**Computed volume per atom and density for a set of crystals of space group Cmmm**

Using VASP with PBEsol, I calculated the volume per atom and density of 10 crystals of space group Cmmm, and these are the values. The mean atomic mass is not a calculated result but follows from the formula.

```
crystal,volume per atom (Å³),density (g/cm³),mean atomic mass (u)
VW,14.377,13.56,117.4
CuRu,12.784,10.69,82.3
WSO,14.128,9.09,77.3
Ir3RuSi8,15.154,8.24,75.2
LaCo3Ni2,13.739,8.72,72.2
Sr2ZrHfP4,21.474,5.50,71.1
MnPbO4,11.587,7.79,54.4
Zr3NbN4,11.452,7.66,52.8
NbCoO4,10.037,5.95,36.0
Mg2NiH4,8.982,2.94,15.9
```

In general, where the mean atomic mass is higher, the volume per atom tends to be larger too. Compared with Sr2ZrHfP4, CuRu has a higher mean atomic mass (82.3 u against 71.1 u) and still a volume per atom that is smaller (12.784 Å³ against 21.474 Å³).